**Calculated volumes per atom for crystals that contain titanium**

PBEsol calculations in VASP gave the volumes per atom listed here for 6 crystals that contain titanium. The mean atomic mass was not calculated but followed from the formula.

```
crystal,volume per atom (Å³),mean atomic mass (u)
CdTiO3 (Pmc2_1),11.0,41.65
Sr2TiTaO6 (I4/m),12.4,50.01
Ti2SnPb3O9 (Cmmm),12.6,65.34
TiNbB (P3m1),14.0,50.53
TiNbSi2Ge2 (C2),14.9,57.03
Hf3TiAl2C2 (P-6m2),15.6,82.67
```

A tendency showed between mean atomic mass and volume per atom: the two mostly rose together. Ti2SnPb3O9 and TiNbB did not fit the tendency. Ti2SnPb3O9 had the higher mean atomic mass, 65.34 u against 50.53 u, and still the smaller volume per atom, 12.6 Å³ against 14.0 Å³. The 3 crystals that contain oxygen had a mean volume per atom of 12.0 Å³, the others one of 14.8 Å³. The volume per atom ranged from 11.0 Å³ for CdTiO3 to 15.6 Å³ for Hf3TiAl2C2.